The table collects calculated density, degree of spin polarisation near the Fermi level and net spin moment per atom for 6 crystals of space group Pm that contain palladium. The method was PBE, and the program VASP.

| crystal | density (g/cm³) | degree of spin polarisation (%) | net moment per atom (μB) |
|---|---|---|---|
| Co2PdRuGe4 | 8.8 | 15.72 | 0.126 |
| Co2Pd4SiGe2 | 9.2 | 42.90 | 0.178 |
| Co2Ag3PdSn2 | 9.7 | 48.90 | 0.383 |
| CoPd5SiGe2 | 9.5 | 56.94 | 0.117 |
| CoCuAu2Pd2 | 13.3 | 58.37 | 0.375 |
| Co3Ni3Pd2 | 9.6 | 77.13 | 1.022 |

As a rule, though not always, the crystals whose degree of spin polarisation near the Fermi level is higher are also those whose density is higher. Compare CoPd5SiGe2 with Co2Ag3PdSn2. The degree of spin polarisation near the Fermi level of CoPd5SiGe2 is 56.94 %, that of Co2Ag3PdSn2 48.90 %, and yet the density of CoPd5SiGe2 (9.5 g/cm³) is lower than that of Co2Ag3PdSn2 (9.7 g/cm³).